Set out below are the outward shift of the neighbours and defect formation energy of 11 germanium vacancies. Every value was calculated with UPET 0.3.1, using PET-MAD-S 1.6.

| crystal | crystal structure | defect | mean outward shift of neighbours (Å) | defect formation energy (eV) |
|---|---|---|---|---|
| Ge3SnTe2Se2 | Pm | Ge vacancy (site 1 of 3), cell of 31 atoms | 0.2 | 0.228 |
| TiPdGe | P-62m | Ge vacancy (next to 6 Pd and 3 Ti), cell of 26 atoms | −0.2 | 1.342 |
| SiGe7 | R3 | Ge vacancy (site 2 of 3), cell of 31 atoms | −0.5 | 1.446 |
| Si4Ge3Sn3 | R3m | Ge vacancy (next to 1 Ge and 3 Sn), cell of 29 atoms | −0.4 | 1.565 |
| Si4GeSn3 | P-43m | Ge vacancy, cell of 31 atoms | −0.7 | 1.988 |
| Ge4Sn | Imm2 | Ge vacancy (site 5 of 5), cell of 29 atoms | −0.4 | 2.422 |
| Si3Ge2C | P3m1 | Ge vacancy (site 1 of 2), cell of 23 atoms | −0.3 | 2.433 |
| Si2Ge3Sn | P3m1 | Ge vacancy (next to 4 Si), cell of 23 atoms | −0.6 | 2.926 |
| Si3Ge7 | R3m | Ge vacancy (site 3 of 7), cell of 29 atoms | −0.3 | 3.661 |
| Si4Ge | Cm | Ge vacancy (site 2 of 2), cell of 29 atoms | −0.3 | 4.003 |
| ZnGeP2 | I-42d | Ge vacancy, cell of 31 atoms | 0.0 | 4.381 |

Of the crystals in the table, the Ge vacancy in Ge3SnTe2Se2 has the largest outward shift of the neighbours, at 0.2 Å, and the Ge vacancy in Si4GeSn3 the smallest, at −0.7 Å. One looks in vain here for a systematic link between the defect formation energy and the outward shift of the neighbours. The defects are neutral, and their energies refer to atoms exchanged with the pure elements.